**Lattice parameter b, density and longitudinal speed of sound for crystals of space group P1**

For 11 crystals of space group P1, I calculated the lattice parameter b, density and longitudinal speed of sound with Stillinger-Weber, using LAMMPS 22 Jul 2025. The values are collected below.

```
crystal,b (Å),density (g/cm³),longitudinal speed of sound (km/s)
Zn3Cd2HgS6,6.888,5.06,4.623
Cd4TeSeS2,7.409,5.41,4.193
ZnCd2HgS4,7.745,5.45,4.476
Zn3CdHg2S6,6.893,5.60,4.309
Cd4TeSe2S,8.268,5.60,4.035
Zn3Cd3Te4SeS,8.611,5.62,4.037
Zn2Cd4Te5S,7.623,5.71,3.765
Zn3Cd8HgSe10S2,8.377,5.73,4.170
Cd4HgTe4Se,7.842,6.31,3.363
ZnCd2Hg3Te6,7.843,6.98,3.097
CdHg4Te4Se,7.832,7.68,2.930
```

At the upper end of the density values is CdHg4Te4Se with 7.68 g/cm³. At the lower end is Zn3Cd2HgS6 with 5.06 g/cm³. On the whole, the longitudinal speed of sound runs against the density: where the density is higher, the longitudinal speed of sound is usually lower. An exception is Zn3Cd8HgSe10S2: its density (5.73 g/cm³) is higher than that of Cd4TeSe2S (5.60 g/cm³), yet its longitudinal speed of sound (4.170 km/s) is higher than that of Cd4TeSe2S (4.035 km/s). The 8 crystals that contain sulfur have a mean density of 5.52 g/cm³, against 6.99 g/cm³ for the others. These results say nothing about whether all the crystals can be made, and a number of them are purely hypothetical.